### Computed work function, mean nearest-neighbour distance and density of states near the Fermi level of films that contain silicon

The table lists the work function, mean nearest-neighbour distance and density of states near the Fermi level of 13 films that contain silicon. I calculated all values with PBEsol in Quantum ESPRESSO 7.5.

| crystal | crystal structure | film | work function (eV) | mean nearest-neighbour distance (Å) | DOS within 0.2 eV of the Fermi level (states/eV per atom) |
|---|---|---|---|---|---|
| CaSi(001) | Cmcm | 5.8 Å | 3.517 | 2.7205 | 1.098 |
| TiSi2(100) | Fddd | 3.6 Å | 3.958 | 2.4474 | 0.642 |
| Hf2Si3Ge(100) | C2 | 8.8 Å | 4.107 | 2.6026 | 0.437 |
| TiWSi2(100) | Imm2 | 4.6 Å | 4.123 | 2.5187 | 0.653 |
| TiSi(010) | Pnma | 5.4 Å | 4.159 | 2.4311 | 0.611 |
| TiNi2Si3(001) | – | 8 Å, Ti at the surface | 4.371 | 2.3220 | 0.694 |
| SiSn(11-20) | NiAs type | 7.6 Å | 4.483 | 2.7412 | 0.528 |
| ScIrSi3(100) | I4mm | 8.1 Å | 4.494 | 2.4129 | 0.408 |
| WMoSi2Ge2(100) | C2/m | 4.0 Å | 4.501 | 2.5227 | 1.024 |
| NiPtSiGe(100) | Pmn2_1 | 5.3 Å | 4.656 | 2.3186 | 0.450 |
| Ni2SiGe(010) | P2_1/m | 6.8 Å | 4.777 | 2.2675 | 0.430 |
| FeSi2(110) | fluorite | 5.7 Å | 4.863 | 2.2740 | 0.691 |
| Ni2Si(100) | Pnma | 4.9 Å | 4.884 | 2.2837 | 0.738 |

Crystals with a larger mean nearest-neighbour distance mostly have a smaller work function. Against this trend, SiSn(11-20) has a work function of 4.483 eV, which is larger than the 3.958 eV of TiSi2(100), although its mean nearest-neighbour distance of 2.7412 Å is larger than the 2.4474 Å of TiSi2(100). WMoSi2Ge2(100) and TiSi(010) likewise do not follow the tendency. With 2.5227 Å against 2.4311 Å, WMoSi2Ge2(100) has the larger mean nearest-neighbour distance, while its work function, 4.501 eV, is larger than the 4.159 eV of TiSi(010). In this set, Ni2Si(100) has the largest work function and CaSi(001) the smallest work function, with values of 4.884 eV and 3.517 eV.